## Point defects in crystals that contain arsenic and their distance to the site's neighbours and change in volume per atom

The distance to the site's neighbours and change in volume per atom of 19 point defects in crystals that contain arsenic follow. They were calculated with GPAW, using r2SCAN.

| crystal | crystal structure | defect | mean distance to neighbours (Å) | change in volume (%) |
|---|---|---|---|---|
| TaNbAsP | Pc | 25% O | 2.4532 | -4.291 |
| SrCu2As2 | P-3m1 | 25% S | 2.4644 | -2.258 |
| AlGaInAs3 | Pm | Pb-doped, cell of 24 atoms | 2.7578 | 3.621 |
| ZnSiAs2 | I-42d | 25% Ga | 2.4392 | 1.123 |
| AlIn3As2P2 | Pmm2 | Si-doped, cell of 32 atoms | 2.5504 | 0.462 |
| AlIn2SbAs2 | P3m1 | 25% Mg, −1.6% biaxial strain in the (0001) plane | 2.6658 | 1.092 |
| Ca2AuAs | Immm | 25% Na, −3% biaxial strain in the (110) plane | 3.2627 | -1.351 |
| GaIn2As3 | I-4m2 | 25% Cd | 2.6180 | -0.554 |
| AlIn2Sb2As | P3m1 | Se-doped, cell of 24 atoms | 2.7095 | -0.586 |
| Li2Mg2BiAs | P-4m2 | 25% Sn | 2.8352 | -0.588 |
| CuAsS | Pnma | Ag-doped, cell of 24 atoms | 2.5117 | 2.421 |
| NbAs | I4_1md | P-doped, cell of 36 atoms | 2.5766 | -0.473 |
| Ga6SbAs5 | R3 | 20% Si | 2.4061 | -0.544 |
| Hf2SiAs3 | P-4m2 | Pb-doped, cell of 24 atoms | 2.8047 | 2.489 |
| Al4AsP3 | Pm | 25% Zn | 2.3878 | -0.870 |
| CdPd5As | P4/mmm | 20% Zn | 2.8237 | -0.281 |
| In3SbAsP | Pm | 16.7% Cd | 2.6309 | -0.920 |
| In6Sb5As | P3m1 | 20% Sn | 2.8288 | 0.005 |
| AlIn4As3P2 | R3m | Hg-doped, cell of 30 atoms | 2.6113 | -0.105 |

The distance to the site's neighbours does not predict the change in volume per atom here. No clear tendency is visible. Same distance to the site's neighbours, nearly: 2.4532 Å for TaNbAsP with 25% O, 2.4392 Å for ZnSiAs2 with 25% Ga. The change in volume per atom, however, is -4.291 % and 1.123 %.